## Calculated effective electron mass and minimum direct gap of crystals of three elements

Table 1 gives calculated values of effective electron mass and minimum direct gap for 13 crystals of three elements. The calculations used GLLB-SC and were run in GPAW. The geometries used here come from an earlier relaxation with LDA.

\begin{tabular}{lrrr}
\hline
crystal & structure & electron mass (mₑ) & minimum direct gap (eV) \\
\hline
Sr2CaF6 & P-3m1 & 0.579 & 13.19 \\
Y3In5N8 & Cmm2 & 0.207 & 2.16 \\
GaIn2P3 & Cm & 0.117 & 1.74 \\
Si3Ge3N8 & C2 & 0.362 & 5.06 \\
Zn5CdTe6 & C222 & 0.077 & 1.04 \\
HfSiC2 & P3m1 & 0.404 & 2.45 \\
KMgSb & P4/nmm & 0.311 & 2.84 \\
Si2Ge3Sn & Imm2 & 0.263 & 0.81 \\
Sn4Se3S5 & R3m & 0.349 & 1.28 \\
Si2N2O & Cmc2\_1 & 0.478 & 8.18 \\
Cs2HfF6 & P-3m1 & 1.203 & 12.09 \\
BaCa2Sb2 & P-3m1 & 0.525 & 2.71 \\
Zn2TeSe & P3m1 & 0.131 & 1.22 \\
\hline
\end{tabular}

Where the effective electron mass is larger, the minimum direct gap is usually larger as well. Si2Ge3Sn runs against this tendency when compared with GaIn2P3. Its effective electron mass is larger, with 0.263 mₑ as opposed to 0.117 mₑ. Its minimum direct gap, however, is smaller, with 0.81 eV as opposed to 1.74 eV. Sr2CaF6 shows the largest minimum direct gap in the table, with 13.19 eV. Si2Ge3Sn lies at the other end, with 0.81 eV.